### Calculated isotopically pure lattice thermal conductivity at 300 K, shear modulus and bulk modulus for crystals of two elements

The table below lists isotopically pure lattice thermal conductivity at 300 K, shear modulus and bulk modulus for 8 crystals of two elements. All values were calculated with PET-OMAD-S+D3(BJ) in UPET.

```json
[
  {"crystal": "BP", "structure": "zinc blende", "lattice thermal conductivity at 300 K, single isotopes (W/(m K))": 530, "shear modulus (GPa)": 136.79, "bulk modulus (GPa)": 165.82},
  {"crystal": "InP", "structure": "zinc blende", "lattice thermal conductivity at 300 K, single isotopes (W/(m K))": 59, "shear modulus (GPa)": 31.23, "bulk modulus (GPa)": 71.05},
  {"crystal": "ZnO", "structure": "wurtzite", "lattice thermal conductivity at 300 K, single isotopes (W/(m K))": 47, "shear modulus (GPa)": 36.24, "bulk modulus (GPa)": 148.60},
  {"crystal": "AlSb", "structure": "zinc blende", "lattice thermal conductivity at 300 K, single isotopes (W/(m K))": 45, "shear modulus (GPa)": 30.26, "bulk modulus (GPa)": 56.40},
  {"crystal": "InSb", "structure": "zinc blende", "lattice thermal conductivity at 300 K, single isotopes (W/(m K))": 14, "shear modulus (GPa)": 20.51, "bulk modulus (GPa)": 37.10},
  {"crystal": "SrS", "structure": "rock salt", "lattice thermal conductivity at 300 K, single isotopes (W/(m K))": 13, "shear modulus (GPa)": 34.55, "bulk modulus (GPa)": 56.98},
  {"crystal": "SrCl2", "structure": "fluorite", "lattice thermal conductivity at 300 K, single isotopes (W/(m K))": 3, "shear modulus (GPa)": 16.23, "bulk modulus (GPa)": 41.95},
  {"crystal": "BaCl2", "structure": "fluorite", "lattice thermal conductivity at 300 K, single isotopes (W/(m K))": 3, "shear modulus (GPa)": 7.98, "bulk modulus (GPa)": 35.62}
]
```

Crystals with a higher isotopically pure lattice thermal conductivity at 300 K mostly have a higher bulk modulus as well. It is a tendency, not a strict rule. Compare InP with ZnO. InP has the higher isotopically pure lattice thermal conductivity at 300 K of the two, 59 W/(m K) against 47 W/(m K). Its bulk modulus is still lower, 71.05 GPa against 148.60 GPa.